# Values of change in volume per atom and density of states near the Fermi level in point defects in crystals that contain silicon

For 16 point defects in crystals that contain silicon, the table reports the change in volume per atom and density of states near the Fermi level as calculated with PBEsol in VASP.

| crystal | crystal structure | defect | change in volume (%) | DOS within 0.4 eV of the Fermi level (states/eV per atom) |
|---|---|---|---|---|
| VPtSi | half-Heusler | 12.5% Al | 0.4 | 0.778 |
| CaSi2 | R-3m | 25% Sc | −4.8 | 0.275 |
| ZrSi | Pnma | 25% W | −5.6 | 0.510 |
| CoRuSi2 | P4/mmm | As-doped, cell of 32 atoms | 1.1 | 0.465 |
| W2Si3Ge | Amm2 | 25% Bi | 3.5 | 0.196 |
| WSi2 | I4/mmm | 10% Ni, −3.6% biaxial strain in the (001) plane | 1.5 | 0.355 |
| NbSiAs | P4/nmm | V-doped, cell of 24 atoms | −1.3 | 0.251 |
| Cr3Si | Pm-3n | Co-doped, cell of 32 atoms | −0.2 | 0.772 |
| Ti3TaSi4 | Pmmm | Al-doped, cell of 32 atoms | 0.3 | 0.582 |
| PdPtSi2 | Pmc2_1 | 25% Zn | 0.1 | 0.290 |
| NiSi | Pnma | 25% As | 4.0 | 0.369 |
| Ti3VSi4 | Pmmm | 8.33% Mn | −1.1 | 0.674 |
| Zr2CoNiSi4 | Pm | 12.5% Hf | −0.1 | 0.405 |
| Ti3Co3SiGe2 | P-6 | 16.7% As | −0.2 | 0.774 |
| Ti4Si3Ge | P2/m | 25% Ta | 2.0 | 0.588 |
| Pd2Si | P-62m | Ag-doped, cell of 27 atoms | 0.7 | 0.165 |

NiSi with 25% As shows the largest change in volume per atom in the table, at 4.0 %, while ZrSi with 25% W shows the smallest change in volume per atom, at −5.6 %. No clear pattern connects the densities of states near the Fermi level in this table with the changes in volume per atom.